## Calculated lattice parameter c, minimum direct gap, formation energy and lattice parameter b for crystals of space group I2_12_12_1 that contain selenium

The table lists the lattice parameter c, minimum direct gap, formation energy and lattice parameter b of 10 crystals of space group I2_12_12_1 that contain selenium, calculated with PBE in VASP 6.6.1.

| crystal | c (Å) | minimum direct gap (eV) | formation energy (eV/atom) | b (Å) |
|---|---|---|---|---|
| SiSeS | 8.98 | 2.517 | -0.52 | 5.93 |
| LiGaSeS | 10.69 | 2.458 | -0.97 | 5.83 |
| ZrSeS | 10.81 | 1.948 | -1.15 | 6.32 |
| GeSeS | 9.38 | 1.891 | -0.28 | 6.06 |
| SnSeS | 10.16 | 1.571 | -0.31 | 6.35 |
| AlAgSeS | 10.80 | 1.507 | -0.69 | 5.96 |
| ZnCdSeS | 11.54 | 1.013 | -0.68 | 5.85 |
| ZnCdTeSe | 12.46 | 0.683 | -0.54 | 6.17 |
| GaAgSeS | 10.95 | 0.599 | -0.48 | 5.99 |
| GaCuSeS | 10.97 | 0.342 | -0.52 | 5.54 |

Crystals with a larger lattice parameter c tend to have a smaller minimum direct gap. LiGaSeS departs from this trend. Its lattice parameter c is larger than that of GeSeS (10.69 Å against 9.38 Å), yet its minimum direct gap is larger (2.458 eV against 1.891 eV).